For 8 crystals that contain lead, the elastic constant C33 and shear modulus were calculated with PET-OMat-S, using UPET. The results are given in the table below.

```
crystal	structure	C33 (GPa)	shear modulus (GPa)
CdPbSe2	P6_3mc	60.17	6.73
Ge11Pb5	P3m1	84.36	21.48
CdPbSe2	P4/mmm	107.44	25.13
YRu3Pb2	P6/mmm	239.50	44.09
WMoPb2O8	I-4	86.89	22.95
Mg10InPb	P-62m	49.23	11.66
MgPb2S3	P-3m1	103.76	29.53
CuPb2S3	P-6	31.02	3.34
```

In most cases, a higher shear modulus goes together with a higher elastic constant C33. One exception: Mg10InPb has a higher shear modulus than CdPbSe2 (P6_3mc) (11.66 GPa against 6.73 GPa), while the elastic constant C33 of Mg10InPb is lower (49.23 GPa against 60.17 GPa). Of the crystals in the table, YRu3Pb2 has the highest shear modulus, at 44.09 GPa, and CuPb2S3 has the lowest, at 3.34 GPa.